A table of density of states near the Fermi level and work function for films with (101) faces

The table lists the density of states near the Fermi level and work function of 6 films with (101) faces, calculated with PBE in GPAW 26.7.0 with local orbitals.

```
crystal        crystal structure    film  DOS within 0.2 eV of the Fermi level (states/eV per atom)  work function (eV)
SiGePb4(101)              P4/mmm  16.6 Å                                                        0.5                3.55
NaBi(101)                 P4/mmm   8.5 Å                                                        0.4                3.61
BaMn2P2(101)              I4/mmm   3.6 Å                                                        0.9                3.87
CoSn2(101)                I4/mcm   8.3 Å                                                        0.7                4.15
SrRh2Ge2(101)             I4/mmm  11.8 Å                                                        0.6                4.33
PdPt(101)                 P4/mmm   6.8 Å                                                        2.2                5.49
```

The work function ranges from 3.55 eV for SiGePb4(101) to 5.49 eV for PdPt(101). The work function and the density of states near the Fermi level tend to rise together: a larger work function usually goes with a higher density of states near the Fermi level. SrRh2Ge2(101) goes against this tendency: its work function is larger than that of BaMn2P2(101) (4.33 eV against 3.87 eV), yet its density of states near the Fermi level is lower (0.6 states/eV per atom against 0.9 states/eV per atom).